# Crystals that contain cadmium, calculated effective hole mass, effective electron mass and band gap

For 7 crystals that contain cadmium, the effective hole mass, effective electron mass and band gap below were calculated with PBE using GPAW with local orbitals. Before these calculations, each structure was relaxed with r2SCAN.

| crystal | structure | hole mass (mₑ) | electron mass (mₑ) | band gap (eV) |
|---|---|---|---|---|
| Cd3Pb3SeS5 | P3m1 | 1.29 | 0.793 | 0.58 |
| Mg7Zn2CdSe4S6 | P1 | 0.76 | 0.201 | 2.12 |
| Mg2ZnCd2Se2S3 | Cm | 0.70 | 0.167 | 1.53 |
| Mg3Zn2Cd5Se4S6 | P1 | 0.67 | 0.152 | 1.30 |
| Mg3Cd3SeS5 | P3m1 | 0.51 | 0.196 | 1.61 |
| Zn3Cd3SeS5 | P3m1 | 0.32 | 0.134 | 1.22 |
| ZnCd4Se2S3 | Imm2 | 0.28 | 0.100 | 0.76 |

Effective electron mass and effective hole mass tend to rise together: a larger effective electron mass mostly means a larger effective hole mass. Mg3Cd3SeS5 and Mg2ZnCd2Se2S3 run against the tendency. Mg3Cd3SeS5 has the larger effective electron mass, 0.196 mₑ against 0.167 mₑ, yet the smaller effective hole mass, 0.51 mₑ against 0.70 mₑ.